Mean nearest-neighbour distances of crystals of space group P4mm

Using UPET with PET-OMAD-S, we calculated the mean nearest-neighbour distances of 13 crystals of space group P4mm. The table summarises these values. We should keep in mind that the mean atomic mass comes from the formula alone, not from the calculations.

| crystal | mean atomic mass (u) | mean nearest-neighbour distance (Å) |
|---|---|---|
| TiCoCu2 | 58 | 2.4492 |
| Ga2InAsP2 | 65 | 2.4932 |
| Y2ScInN4 | 49 | 2.2715 |
| Li2Cu2TeSe | 58 | 2.5945 |
| TiCuIrW | 122 | 2.6048 |
| TiAlCoCu | 49 | 2.4917 |
| Y2Zn2AuPt | 117 | 2.8408 |
| TiTaNbCo9 | 71 | 2.5081 |
| MgTiO3 | 24 | 1.8742 |
| SrZn2AsP | 65 | 2.5573 |
| WTeO6 | 51 | 1.8758 |
| HgSn2Pb2Te5 | 149 | 3.0110 |
| Al10Co2Cu2Ir | 47 | 2.4578 |

The mean nearest-neighbour distance ranges from 1.8742 Å for MgTiO3 up to 3.0110 Å for HgSn2Pb2Te5. There is a general tendency for the mean atomic mass to be higher in crystals whose mean nearest-neighbour distance is larger. Compare Al10Co2Cu2Ir with WTeO6. Although the mean nearest-neighbour distance of Al10Co2Cu2Ir (2.4578 Å) is larger than that of WTeO6 (1.8758 Å), the mean atomic mass of Al10Co2Cu2Ir (47 u) is lower than that of WTeO6 (51 u). Li2Cu2TeSe and TiCuIrW have nearly the same mean nearest-neighbour distance (2.5945 Å and 2.6048 Å), yet their values of mean atomic mass differ clearly: 58 u against 122 u.